Below are bulk moduli of 9 crystals of two elements. They come from PBE+D4 calculations run in the unnamed code. The formula of each crystal fixes its mean atomic mass. The calculations play no part in it.

```
crystal,structure,bulk modulus (GPa),mean atomic mass (u)
PdIn,CsCl type,126,111
NiSb,NiAs type,120,90
HfB2,AlB2 type,258,67
ZrB2,AlB2 type,248,38
LaN,rock salt,127,76
CoSi2,fluorite,195,38
TiAl3,I4/mmm,113,32
NiAs,NiAs type,145,67
Al2Cu,I4/mcm,111,39
```

For the bulk modulus, Al2Cu marks the low end of the table and HfB2 the high end. Between the bulk modulus and the mean atomic mass, this table shows no clear connection. The bulk modulus hardly separates PdIn (126 GPa) from LaN (127 GPa). The mean atomic mass does, at 111 u and 76 u.